# Table of calculated minimum direct gaps for crystals that contain sulfur

Calculations with FLEUR at the LDA (VWN) level yielded the minimum direct gaps reported below for 16 crystals that contain sulfur. The geometries were taken from earlier relaxations performed with PBEsol. The column of mean atomic masses is derived from the formulas and is not a result of the calculations.

\begin{tabular}{lrr}
\hline
crystal & minimum direct gap (eV) & mean atomic mass (u) \\
\hline
Li6SeS2 (I4/mmm) & 3.3 & 21 \\
Ge3TeSeS (I4mm) & 0.4 & 76 \\
CdS (wurtzite) & 0.9 & 72 \\
MgCd3Se2S2 (Cmm2) & 1.0 & 73 \\
Zn2TeS (R3m) & 0.2 & 73 \\
Pb3Te2S (I4/mmm) & 0.2 & 151 \\
Mg6SeS5 (P3m1) & 2.5 & 32 \\
Ga4SeS3 (Pm) & 1.9 & 57 \\
MgZn2S3 (P3m1) & 2.1 & 42 \\
ZnS (wurtzite) & 2.1 & 49 \\
Zn3Hg2SeS4 (Imm2) & 0.3 & 80 \\
KAg2PS4 (I-42m) & 1.7 & 52 \\
BeCd2S3 (P3m1) & 1.4 & 55 \\
Ga2TeS2 (I4\_1md) & 2.0 & 66 \\
MgBeHgS3 (P3m1) & 0.9 & 55 \\
HfTiS4 (P2\_1/m) & 0.6 & 59 \\
\hline
\end{tabular}

Across the table, the mean atomic mass generally runs opposite to the minimum direct gap: where the minimum direct gap is larger, the mean atomic mass is usually lower. Not all pairs follow the trend. For Ga2TeS2, the minimum direct gap is larger than for MgBeHgS3 (2.0 eV against 0.9 eV), while the mean atomic mass of Ga2TeS2 (66 u) is higher than that of MgBeHgS3 (55 u). An additional exception appears for MgCd3Se2S2 and HfTiS4, where the larger minimum direct gap belongs to MgCd3Se2S2 (1.0 eV, as opposed to 0.6 eV) even though the mean atomic mass of MgCd3Se2S2 is higher (73 u compared with 59 u). The 4 crystals that contain tellurium have a mean minimum direct gap of 0.7 eV, while the remaining ones average 1.6 eV.